Calculated bulk modulus and transverse speed of sound for crystals of space group P2/m

Here are 7 crystals of space group P2/m. For each one the table gives the bulk modulus and transverse speed of sound. These are calculated values, from MEAM runs in LAMMPS.

```
crystal      bulk modulus (GPa)  transverse speed of sound (km/s)
Al7Co                     95.23                               3.4
Fe3Co2Ni7                194.26                               3.3
MnFe2Co2Ni7              188.19                               3.1
Mn3Co2Ni7                180.22                               2.9
Fe2CoNi                  196.35                               2.7
MnFeCo2                  191.99                               2.6
NiPt7                    276.07                               1.8
```

Of all the crystals here, Al7Co has the highest transverse speed of sound: 3.4 km/s. At the other end sits NiPt7, with 1.8 km/s. Crystals with a higher transverse speed of sound tend to have a lower bulk modulus. The rule is not strict. Fe3Co2Ni7 is an exception. Its transverse speed of sound is higher than that of Mn3Co2Ni7 (3.3 km/s against 2.9 km/s). Yet its bulk modulus is higher: 194.26 GPa against 180.22 GPa.